Here are 6 crystals of space group I-4 that contain tellurium, each with its band gap, density and lattice parameter c. The numbers come from calculations with WC, run in SIESTA 5.4.2.

```
crystal	band gap (eV)	density (g/cm³)	c (Å)
Ga2HgTe4	0.744	6.31	11.904
AlGaAg2Te4	0.663	5.67	12.145
GaInHgTe4	0.321	6.47	12.321
MgGa2Te4	1.343	5.03	11.849
NaGa2AgTe4	0.709	5.02	11.753
GaInAg2Te4	0.190	5.88	12.548
```

In most cases, the crystals with the larger lattice parameter c show the smaller band gap. The tendency does not hold for Ga2HgTe4 and NaGa2AgTe4. Of the two, Ga2HgTe4 has the larger lattice parameter c, at 11.904 Å compared with 11.753 Å. But its band gap of 0.744 eV is larger than the 0.709 eV of NaGa2AgTe4.